Lattice parameter a and band gap of crystals of space group P2_1 that contain oxygen

This table holds calculated lattice parameter a and band gap for 9 crystals of space group P2_1 that contain oxygen. The method is PBE, and the program is Quantum ESPRESSO.

```
crystal   a (Å)  band gap (eV)
TiGeAs2O   6.37          0.366
Hf2S3O     5.85          1.369
HfVO4      5.59          0.000
SiGeN2O    5.41          3.641
YNbO4      5.25          2.879
GeSnO4     5.21          2.370
YTaO4      5.19          3.242
AlPO4      5.09          5.516
SiCO4      4.43          6.393
```

The lattice parameter a ranges from 4.43 Å for SiCO4 up to 6.37 Å for TiGeAs2O. Crystals with a larger lattice parameter a mostly have a smaller band gap. SiGeN2O and GeSnO4 go against this. SiGeN2O has the larger lattice parameter a, 5.41 Å to 5.21 Å, while its band gap of 3.641 eV is larger than the 2.370 eV of GeSnO4.